### Results for crystals of space group R3m that contain sulfur: minimum direct gap and mean nearest-neighbour distance

Below are 12 crystals of space group R3m that contain sulfur with their minimum direct gap and mean nearest-neighbour distance. The values come from calculations with PBE+D3(BJ), run in VASP. The mean atomic mass was not calculated with the other values. It is taken from the formula.

| crystal | minimum direct gap (eV) | mean atomic mass (u) | mean nearest-neighbour distance (Å) |
|---|---|---|---|
| MgAlGaS4 | 0.41 | 35.6 | 2.34 |
| Cd2SeS | 0.69 | 84.0 | 2.57 |
| Bi4Te3S3 | 0.29 | 131.5 | 2.95 |
| Bi2Sb2Te3S3 | 0.42 | 114.0 | 2.86 |
| Y3InSe3S3 | 1.76 | 71.5 | 2.71 |
| BeGeS3 | 1.13 | 35.6 | 2.24 |
| GaBiCS | 1.56 | 80.7 | 2.14 |
| Y4Te3S3 | 0.86 | 83.5 | 2.85 |
| ZnAl2S4 | 0.96 | 35.4 | 2.29 |
| Mg2SeS | 2.79 | 39.9 | 2.47 |
| InSbS3 | 0.83 | 66.6 | 2.64 |
| NaHS | 3.39 | 18.7 | 1.75 |

Most pairs of crystals follow one pattern. The one with the larger mean nearest-neighbour distance also has the higher mean atomic mass. One exception is MgAlGaS4 against GaBiCS. MgAlGaS4 has the larger mean nearest-neighbour distance (2.34 Å against 2.14 Å), but its mean atomic mass is lower: 35.6 u against 80.7 u. Y3InSe3S3 against Cd2SeS is a further exception. For Y3InSe3S3 the mean nearest-neighbour distance is 2.71 Å, for Cd2SeS it is 2.57 Å, so Y3InSe3S3 has the larger mean nearest-neighbour distance. The mean atomic mass of Y3InSe3S3 is 71.5 u, which is lower than 84.0 u. Of these crystals, Bi4Te3S3 has the largest mean nearest-neighbour distance, at 2.95 Å. NaHS has the smallest mean nearest-neighbour distance, at 1.75 Å.